# Density of states at the Fermi level and volume per atom for crystals of three elements

Using PBEsol as implemented in SIESTA 5.4.2, the density of states at the Fermi level and volume per atom were calculated for 20 crystals of three elements. The results are shown below.

| crystal | DOS at the Fermi level (states/eV per atom) | volume per atom (Å³) |
|---|---|---|
| LaTiO3 (P3m1) | 0.498 | 12.908 |
| YB5C (P4mm) | 0.259 | 9.571 |
| ZrTiGe (Cmcm) | 1.212 | 17.992 |
| Cu3Au3Sn2 (Pm) | 0.259 | 16.597 |
| ZrTiH4 (C2/m) | 0.259 | 8.002 |
| MgInPd2 (Heusler) | 0.369 | 16.551 |
| Au3Pd3Sn2 (Pm) | 0.426 | 17.243 |
| Ni2AsP (C2/m) | 0.436 | 13.156 |
| BaPd2As2 (I4/mmm) | 0.411 | 20.902 |
| Ag3Au3Sn2 (Pm) | 0.287 | 18.564 |
| NaFeO2 (R-3m) | 0.380 | 10.610 |
| HgSnPb2 (Cm) | 0.494 | 27.258 |
| MgInNi2 (Heusler) | 0.580 | 14.341 |
| LaB5C (P4mm) | 0.209 | 9.811 |
| LaAgO2 (P-6m2) | 0.064 | 17.681 |
| VWO5 (I4mm) | 0.296 | 16.478 |
| MgInAg2 (Heusler) | 0.201 | 18.550 |
| TaNbN2 (P-6m2) | 0.192 | 10.667 |
| TiNbGe2 (Amm2) | 0.448 | 16.312 |
| AgAuHg2 (Pmm2) | 0.307 | 18.499 |

For this set, the volume per atom and the density of states at the Fermi level appear to be unrelated. Compare ZrTiGe with LaAgO2. Their volumes per atom are almost equal, 17.992 Å³ and 17.681 Å³, while their densities of states at the Fermi level differ clearly: 1.212 states/eV per atom against 0.064 states/eV per atom.